## Minimum optical phonon frequency, mean nearest-neighbour distance and maximum zone-centre phonon frequency without LO shift for a set of crystals that contain tantalum

The table lists the minimum optical phonon frequency, mean nearest-neighbour distance and maximum zone-centre phonon frequency without LO shift of 12 crystals that contain tantalum. All values were calculated with PBE in GPAW 26.7.0.

| crystal | min. optical phonon at Γ (cm⁻¹) | mean nearest-neighbour distance (Å) | max. phonon at Γ, no LO shift (cm⁻¹) |
|---|---|---|---|
| TaP (WC type) | 334.1 | 2.543 | 359 |
| TaNb2N3 (R32) | 240.6 | 2.229 | 561 |
| TaNbC (P3m1) | 145.1 | 2.196 | 634 |
| TaAlCo2 (P4/mmm) | 139.2 | 2.531 | 336 |
| Hf2TaNbC4 (P4/mmm) | 114.1 | 2.262 | 657 |
| TaNbSb2 (Imm2) | 101.0 | 2.799 | 227 |
| TiTaGe2 (Amm2) | 93.5 | 2.730 | 302 |
| TaW (Cmme) | 89.2 | 2.752 | 194 |
| TaGa3 (I4/mmm) | 84.7 | 2.716 | 216 |
| TaC (P6_3mc) | 70.8 | 2.090 | 645 |
| TaAg3 (Cu3Au type) | 63.8 | 2.944 | 129 |
| TaAlGe2O6 (P4/mmm) | -250.2 | 2.033 | 775 |

The table shows a trend. Where the maximum zone-centre phonon frequency without LO shift is higher, the mean nearest-neighbour distance is mostly smaller. One exception is Hf2TaNbC4. It has a higher maximum zone-centre phonon frequency without LO shift than TaNbC (657 cm⁻¹ against 634 cm⁻¹), but its mean nearest-neighbour distance is larger (2.262 Å against 2.196 Å). The mean nearest-neighbour distance is largest for TaAg3 and smallest for TaAlGe2O6. The values are 2.944 Å and 2.033 Å.

A negative phonon frequency in this table is an imaginary frequency. It shows that the structure, as given, is not stable.